The density of states near the Fermi level and maximum atomic spin moment of point defects in crystals that contain tellurium

For a first look at point defects in crystals that contain tellurium, the table shows the density of states near the Fermi level and maximum atomic spin moment of 7 of them, as calculated with PBEsol in VASP.

```
crystal	crystal structure	defect	DOS within 0.4 eV of the Fermi level (states/eV per atom)	max. spin moment of an atom (μB)
CuBiTeO	P4/nmm	Mn-doped, cell of 32 atoms	0.165	3.793
Li3Fe3TeO8	R-3m	6.25% P	0.453	3.684
MnCoTe	half-Heusler	Fe-doped, cell of 24 atoms	0.456	3.423
MnTe	NiAs type	Fe-doped, cell of 36 atoms	0.552	3.712
NbV2Te6	C2/m	V interstitial, cell of 28 atoms	0.618	1.698
CrTe	NiAs type	16.7% I	0.672	3.423
ScTe	NiAs type	Ti-doped, cell of 36 atoms	0.796	0.919
```

Of all the crystals in the table, Ti-doped ScTe has the highest density of states near the Fermi level, 0.796 states/eV per atom, and Mn-doped CuBiTeO has the lowest, 0.165 states/eV per atom. The maximum atomic spin moment and the density of states near the Fermi level tend to move in opposite directions: where the maximum atomic spin moment is larger, the density of states near the Fermi level is mostly lower. The trend is not followed by Fe-doped MnTe and Li3Fe3TeO8 with 6.25% P. The maximum atomic spin moment of Fe-doped MnTe is larger (3.712 μB, against 3.684 μB for Li3Fe3TeO8 with 6.25% P), while the density of states near the Fermi level of Fe-doped MnTe, at 0.552 states/eV per atom, is higher than the 0.453 states/eV per atom of Li3Fe3TeO8 with 6.25% P.